The following data cover 18 point defects in crystals that contain nitrogen. For each, the table gives the distance to the site's neighbours, density of states near the Fermi level and change in volume per atom, calculated with PBEsol in the unnamed code.

| crystal | crystal structure | defect | mean distance to neighbours (Å) | DOS within 0.4 eV of the Fermi level (states/eV per atom) | change in volume (%) |
|---|---|---|---|---|---|
| ZrHfN | Cmmm | O-doped, cell of 24 atoms | 2.256 | 0.46 | -0.063 |
| B7P2N5 | R3m | 25% Te | 2.625 | 0.09 | 6.310 |
| Mn2Co2N | Cmmm | O-doped, cell of 25 atoms | 1.952 | 0.81 | 0.794 |
| Co3CuN | Pm-3m | C-doped, cell of 40 atoms | 1.842 | 1.11 | 0.019 |
| Mn3AgN | P-4m2 | Mg-doped, cell of 30 atoms | 2.014 | 0.85 | 1.247 |
| In3AsPN | P3m1 | Te-doped, cell of 54 atoms | 2.787 | 0.11 | 1.128 |
| Zr2Hf3N5 | R-3m | 25% Sc | 2.258 | 0.29 | -0.594 |
| NbCrWN3 | P3m1 | 25% Sb | 2.866 | 0.50 | 10.651 |
| TaMoN2 | P-6 | In-doped, cell of 36 atoms | 2.238 | 0.43 | 1.457 |
| Ti6CN5 | C2/m | O-doped, cell of 24 atoms | 2.176 | 0.39 | 0.273 |
| ZrTi4N5 | R-3m | O-doped, cell of 40 atoms | 2.197 | 0.39 | 0.214 |
| Hf8CN4 | R-3m | O-doped, cell of 26 atoms | 2.260 | 0.44 | -0.105 |
| Ta2NbN3 | P3 | Sb-doped, cell of 36 atoms | 2.202 | 0.13 | 1.141 |
| MoN | P6_3mc | 12.5% O | 2.216 | 0.38 | 0.343 |
| Nb2W2CN3 | Pm | Mo-doped, cell of 24 atoms | 2.203 | 0.22 | -0.083 |
| Hf2Ti5N7 | C2/m | 14.3% C | 2.136 | 0.37 | 0.889 |
| Ga2AsN | R3m | S-doped, cell of 28 atoms | 2.356 | 0.12 | -0.338 |
| NbN | WC type | Cu-doped, cell of 36 atoms | 2.310 | 0.20 | -0.549 |

The largest change in volume per atom in the table belongs to NbCrWN3 with 25% Sb (10.651 %). The smallest change in volume per atom belongs to Zr2Hf3N5 with 25% Sc (-0.594 %). No clear connection between the density of states near the Fermi level and the change in volume per atom can be seen in these data.